Listed here are 7 point defects in crystals that contain indium and their change in volume per atom and distance to the site's neighbours, each value calculated by the unnamed code with PBEsol.

<table>
<tr><th>crystal</th><th>crystal structure</th><th>defect</th><th>change in volume (%)</th><th>mean distance to neighbours (Å)</th></tr>
<tr><td>GaIn2AsN2</td><td>Imm2</td><td>Se-doped, cell of 30 atoms</td><td>4.559</td><td>2.66</td></tr>
<tr><td>CuInS2</td><td>I-42d</td><td>10% Cd</td><td>2.594</td><td>2.52</td></tr>
<tr><td>CrIn2TeO8</td><td>Cmmm</td><td>F-doped, cell of 24 atoms</td><td>0.889</td><td>2.02</td></tr>
<tr><td>InNi</td><td>CsCl type</td><td>25% Co</td><td>-0.250</td><td>2.68</td></tr>
<tr><td>AlGa2In3P6</td><td>P31m</td><td>Hg-doped, cell of 36 atoms</td><td>-0.432</td><td>2.50</td></tr>
<tr><td>TaInO4</td><td>P2/c</td><td>12.5% Zn</td><td>-0.729</td><td>2.11</td></tr>
<tr><td>InHg</td><td>R-3m</td><td>12.5% Si, +2.4% biaxial strain in the (0001) plane</td><td>-3.053</td><td>2.81</td></tr>
</table>

InHg with 12.5% Si has the largest distance to the site's neighbours at 2.81 Å. F-doped CrIn2TeO8 has the smallest distance to the site's neighbours at 2.02 Å. Here change in volume per atom says little about distance to the site's neighbours.